# Point defects in crystals that contain zirconium: defect formation energy and maximum shift of a host atom

The table lists defect formation energy and maximum shift of a host atom for 7 point defects in crystals that contain zirconium. All values were calculated with MACE-MPA-0 in MACE.

```
crystal,crystal structure,defect,defect formation energy (eV),max. shift of a host atom (Å)
ZrRu,CsCl type,"Ru vacancy, cell of 31 atoms",0.8,0.04
BaZr2PbO6,Amm2,"O vacancy (site 3 of 4), cell of 29 atoms",5.1,0.38
ZrNbO4,P-4m2,"Zr vacancy, cell of 23 atoms",4.9,0.36
ZrSiC2,P3m1,"Zr vacancy (site 1 of 3), cell of 35 atoms",5.7,0.24
ZrHf2Ni4Sb4,I-42m,"Ni vacancy, cell of 32 atoms",1.4,0.17
ZrTiNbN3,Imm2,"Ti-on-Zr antisite, cell of 30 atoms",-0.1,0.13
Zr5Sn2C3,R-3m,"Zr vacancy (site 3 of 3), cell of 29 atoms",4.5,0.15
```

The largest maximum shift of a host atom belongs to the O vacancy in BaZr2PbO6 (0.38 Å). The smallest maximum shift of a host atom belongs to the Ru vacancy in ZrRu (0.04 Å). Look at defect formation energy and maximum shift of a host atom side by side. A higher defect formation energy usually comes with a larger maximum shift of a host atom. One exception is the Ru vacancy in ZrRu compared with the Ti-on-Zr antisite in ZrTiNbN3. The defect formation energy of the Ru vacancy in ZrRu is higher (0.8 eV against −0.1 eV). Its maximum shift of a host atom, 0.04 Å, is still smaller than the 0.13 Å of the Ti-on-Zr antisite in ZrTiNbN3.

Each defect is neutral. The energies count atoms as exchanged with the pure elements.